We calculated the bulk modulus, elastic constant C33 and elastic constant C44 of 17 crystals that contain indium with PBEsol, using the unnamed code. The table collects the results.

| crystal | structure | bulk modulus (GPa) | C33 (GPa) | C44 (GPa) |
|---|---|---|---|---|
| Sc2AlInN4 | R-3m | 212.9 | 423.3 | 107.1 |
| Sc2InN3 | P4/mmm | 199.7 | 336.2 | 138.5 |
| Zn2GaIn3O8 | R-3m | 155.2 | 261.0 | 59.5 |
| In2Ni3Pd | P-6m2 | 135.3 | 233.1 | 37.6 |
| InBAsP | R3m | 82.6 | 216.7 | 43.3 |
| InSbAsN | P3m1 | 72.4 | 137.3 | 24.2 |
| InCu2N | R-3m | 105.1 | 133.3 | 29.7 |
| Sc3GaIn2N6 | P3m1 | 136.9 | 126.7 | 63.5 |
| GaInP2 | P-4m2 | 74.7 | 113.3 | 52.2 |
| Li4InAg2Bi | R3m | 48.4 | 101.3 | 19.1 |
| Al3GaInSb5 | R3m | 50.7 | 99.0 | 24.3 |
| Al2GaInSb4 | P-4m2 | 50.5 | 74.8 | 34.2 |
| In3Bi2P | P3m1 | 41.5 | 74.1 | 14.6 |
| InCuTe2 | I-42d | 51.0 | 67.9 | 28.5 |
| GaInAg2Se4 | I-4 | 57.1 | 67.8 | 21.7 |
| MnGaInTe4 | I-4 | 29.5 | 41.4 | 19.7 |
| NbInS4 | I-4 | 13.8 | 34.0 | 12.0 |

The bulk modulus ranges from 13.8 GPa for NbInS4 up to 212.9 GPa for Sc2AlInN4. Crystals with a higher elastic constant C44 mostly have a higher bulk modulus too. Compare Al2GaInSb4 and InSbAsN. The elastic constant C44 of Al2GaInSb4 is higher, 34.2 GPa against 24.2 GPa, but its bulk modulus is lower: 50.5 GPa against 72.4 GPa. If we group by whether the crystals contain scandium, the 3 that do average 183.2 GPa in bulk modulus, and the others 69.1 GPa.